### Density, longitudinal speed of sound and formation energy for crystals of space group P2/m

These are my SevenNet-l3i5 results from SevenNet for 16 crystals of space group P2/m, listing the density, longitudinal speed of sound and formation energy of each.

| crystal | density (g/cm³) | longitudinal speed of sound (km/s) | formation energy (eV/atom) |
|---|---|---|---|
| Mg4GaCuO6 | 4.56 | 7.2 | −2.1038 |
| Mn2FeNi | 8.69 | 6.3 | 0.0469 |
| AlInCu2O4 | 5.69 | 6.2 | −1.5517 |
| Co3Ni4Cu | 9.03 | 6.0 | 0.0062 |
| Co2NiCu | 8.93 | 5.8 | 0.0532 |
| FeCo2Pd | 9.26 | 5.6 | 0.0555 |
| NiMo | 9.65 | 5.6 | 0.0152 |
| FeCo2Ni | 8.63 | 5.4 | −0.0230 |
| Al7Co3Ni2Pt2 | 8.19 | 5.3 | −0.7484 |
| LuYF6 | 5.42 | 5.2 | −4.1433 |
| FeCo2Pt | 12.13 | 5.1 | −0.0744 |
| CoNiPt2 | 15.54 | 4.7 | −0.0391 |
| LiScNbS4 | 3.31 | 4.6 | −1.3677 |
| TaNb2In | 10.26 | 4.4 | 0.3250 |
| Ni3AuSn4 | 9.35 | 3.8 | −0.2313 |
| MgSnPb4S6 | 6.39 | 3.7 | −0.6377 |

In this set, the longitudinal speed of sound and the density don't seem to be connected in any obvious way. Of all the entries, Mg4GaCuO6 comes out with the highest longitudinal speed of sound (7.2 km/s), while the lowest longitudinal speed of sound belongs to MgSnPb4S6 (3.7 km/s). I get a mean longitudinal speed of sound of 6.3 km/s for the 4 crystals that contain copper and 5.0 km/s for all others. Replacing one element by the next one down its group (FeCo2Ni 5.4 km/s, FeCo2Pd 5.6 km/s, FeCo2Pt 5.1 km/s) doesn't shift the longitudinal speed of sound the same way every time.